Results for point defects in crystals that contain selenium: distance to the site's neighbours and change in volume per atom

The table below lists the distance to the site's neighbours and change in volume per atom of 12 point defects in crystals that contain selenium, all calculated with PBE+D3(BJ) in GPAW 26.7.0.

<table>
<tr><th>crystal</th><th>crystal structure</th><th>defect</th><th>mean distance to neighbours (Å)</th><th>change in volume (%)</th></tr>
<tr><td>Hf4TeSe6S</td><td>Pm</td><td>Cl-doped, cell of 24 atoms</td><td>2.67</td><td>−0.8</td></tr>
<tr><td>MoSeS</td><td>P3m1</td><td>Sb-doped, cell of 36 atoms</td><td>2.71</td><td>1.9</td></tr>
<tr><td>Bi2Te2Se</td><td>P2/m</td><td>25% I</td><td>3.37</td><td>2.6</td></tr>
<tr><td>WMoSe4</td><td>P-3m1</td><td>25% Bi</td><td>2.92</td><td>3.3</td></tr>
<tr><td>WSe2</td><td>Pmn2_1</td><td>12.5% Sb</td><td>2.81</td><td>0.6</td></tr>
<tr><td>W2Se3S</td><td>P-3m1</td><td>16.7% P</td><td>2.43</td><td>−0.6</td></tr>
<tr><td>NbSeS</td><td>R3m</td><td>25% P</td><td>2.44</td><td>0.6</td></tr>
<tr><td>MoTeSe</td><td>Pm</td><td>25% Sb</td><td>2.97</td><td>3.4</td></tr>
<tr><td>W2TeSe3</td><td>P3m1</td><td>16.7% Sb</td><td>2.84</td><td>1.3</td></tr>
<tr><td>Ga2TeSe</td><td>P-6m2</td><td>Zn-doped, cell of 32 atoms</td><td>2.56</td><td>−1.3</td></tr>
<tr><td>WSeS</td><td>P-6m2</td><td>25% Cl</td><td>2.58</td><td>−0.6</td></tr>
<tr><td>ZrSe2</td><td>CdI2 type</td><td>12.5% Sb</td><td>2.91</td><td>−0.7</td></tr>
</table>

Crystals with a larger change in volume per atom mostly had a larger distance to the site's neighbours as well. One case ran the other way: NbSeS with 25% P, with the larger change in volume per atom (0.6 % against −0.7 % for ZrSe2 with 12.5% Sb), had a distance to the site's neighbours of 2.44 Å, smaller than the 2.91 Å of ZrSe2 with 12.5% Sb. At the top of the range for distance to the site's neighbours stood Bi2Te2Se with 25% I with 3.37 Å, and at the bottom stood W2Se3S with 16.7% P with 2.43 Å.